### Minimum direct gap and volume per atom in a set of crystals of space group C2/m

We calculated the minimum direct gap and volume per atom of 10 crystals of space group C2/m with PBEsol, using CP2K. The results are summarized in the table. The mean atomic mass comes from the formula of each crystal rather than from the calculations.

\begin{tabular}{lrrr}
\hline
crystal & minimum direct gap (eV) & mean atomic mass (u) & volume per atom (Å³) \\
\hline
Sr2HfSnO6 & 4.0 & 56.84 & 13.50 \\
LaLuO3 & 3.9 & 72.38 & 14.55 \\
NbAlO4 & 3.8 & 30.65 & 11.88 \\
ZrTiO4 & 3.0 & 33.85 & 12.89 \\
Mg2As2O7 & 2.8 & 28.22 & 12.17 \\
ScAlCu2O4 & 1.9 & 32.88 & 11.40 \\
AlInO3 & 1.8 & 37.96 & 11.08 \\
HfSn3O8 & 1.5 & 55.22 & 12.59 \\
KHgO & 1.0 & 85.23 & 24.96 \\
In2O3 & 0.7 & 55.53 & 13.45 \\
\hline
\end{tabular}

Knowing the minimum direct gap of a crystal here says little about its mean atomic mass. At 4.0 eV, the minimum direct gap of Sr2HfSnO6 is the largest in the set. At the other end is In2O3, with 0.7 eV.